Calculated band gap, volume per atom and formation energy for crystals that contain molybdenum

Values of band gap, volume per atom and formation energy for 8 crystals that contain molybdenum follow. They were calculated with r2SCAN+rVV10+SOC in the unnamed plane-wave code. Unlike the other columns, the mean atomic mass is taken from the formula.

| crystal | structure | band gap (eV) | volume per atom (Å³) | formation energy (eV/atom) | mean atomic mass (u) |
|---|---|---|---|---|---|
| MoSiC2 | P6_3mc | 0.000 | 11.6 | 0.230 | 37.01 |
| WMoN2 | P3m1 | 0.000 | 11.6 | -0.213 | 76.95 |
| Mo6BC3 | Amm2 | 0.000 | 11.0 | 0.094 | 62.25 |
| MoTe2 | P6_3/mmc | 0.851 | 25.7 | -0.297 | 117.05 |
| MoTe2 | R3m | 0.887 | 25.8 | -0.293 | 117.05 |
| MoSe2 | P6_3/mmc | 0.972 | 20.6 | -0.753 | 84.63 |
| MoSe2 | R3m | 0.976 | 20.6 | -0.752 | 84.63 |
| MoS2 | P6_3/mmc | 1.006 | 18.1 | -1.068 | 53.36 |

A larger band gap tends to go with a lower formation energy, with some exceptions. Compared with MoTe2 (P6_3/mmc), MoTe2 (R3m) has the larger band gap (0.887 eV against 0.851 eV), yet its formation energy of -0.293 eV/atom is higher than the -0.297 eV/atom of MoTe2 (P6_3/mmc). With only one element changing down its group, the band gap decreases throughout: MoS2 1.006 eV, MoSe2 (P6_3/mmc) 0.972 eV, MoTe2 (P6_3/mmc) 0.851 eV.